Each of the 8 sheets that contain sulfur in the table was calculated with PET-OMat-S+D3(BJ) in UPET 0.3.1, and the table gives the resulting interlayer binding energy and mean nearest-neighbour distance.

```
crystal	form	binding energy of the two layers (J/m²)	mean nearest-neighbour distance (Å)
SnSeS	parallel, Se over Sn	0.32	2.6420
HfSeS	turned 180°, Se over Hf	0.36	2.5833
ZrS2	turned 180°, S over S	0.25	2.5592
MoTeS	parallel, Te over S	0.39	2.5139
GaInS2	turned 180°, S over a hollow	0.28	2.4466
Ga2SeS	parallel, S over Se	0.19	2.4120
WS2	parallel, S over W	0.49	2.4085
SiS2	turned 180°, S over a deeper S	0.32	2.3018
```

The mean nearest-neighbour distance and the interlayer binding energy vary largely independently of one another across the table. The largest mean nearest-neighbour distance in the table belongs to SnSeS (2.6420 Å), the smallest to SiS2 (2.3018 Å).